# Exercise: surface energy and mean nearest-neighbour distance for a set of films with (100) faces that contain oxygen

The table below lists the surface energy and mean nearest-neighbour distance of 20 films with (100) faces that contain oxygen, all calculated with MACE-MPA-0+D3(BJ) in MACE.

```
crystal         crystal structure    film  surface energy (J/m²)  mean nearest-neighbour distance (Å)
Mg5CdO6(100)                 C2/m   9.2 Å                  2.578                               2.0784
ZrO2(100)                P4_2/nmc   5.4 Å                  1.846                               2.1088
HfSiO4(100)                Pmn2_1   4.5 Å                  1.721                               1.7462
SnO2(100)                P4_2/mnm  11.9 Å                  1.479                               2.0560
Sr2ZrHfO6(100)               I4/m   8.6 Å                  1.452                               2.1297
SrSnO3(100)                  Pnma   8.7 Å                  1.448                               2.1301
HfO2(100)                  rutile   4.8 Å                  1.416                               1.9812
SrCaTi2O6(100)              I-42m   8.2 Å                  1.340                               1.9989
ScInO3(100)                  C2/m  11.5 Å                  1.197                               2.0688
KLaTiO4(100)               P4/nmm   5.7 Å                  1.178                               2.0987
Mg5ZnO6(100)                 C2/m  12.8 Å                  1.170                               2.1042
HfGeO4(100)                  Cmmm   9.7 Å                  1.107                               1.9191
ZrTiO4(100)                  C2/m  12.1 Å                  0.960                               1.9307
Nb2O5(100)                   C2/m  19.5 Å                  0.928                               1.8836
Li2GeO3(100)               Cmc2_1  14.4 Å                  0.888                               1.8101
InCu3O2(100)                   P2  13.6 Å                  0.767                               1.9093
TiO2(100)                I4_1/amd   3.8 Å                  0.720                               1.8464
K4IrO4(100)                  I4/m  15.6 Å                  0.675                               2.2397
MgGeO3(100)                  C2/m  18.5 Å                  0.587                               1.8200
CsCuO(100)                   Cmcm   8.9 Å                  0.374                               2.2225
```

No clear tendency links the surface energies to the mean nearest-neighbour distances of these crystals. Looking down the surface energy column, the values run from 0.374 J/m² for CsCuO(100) up to 2.578 J/m² for Mg5CdO6(100).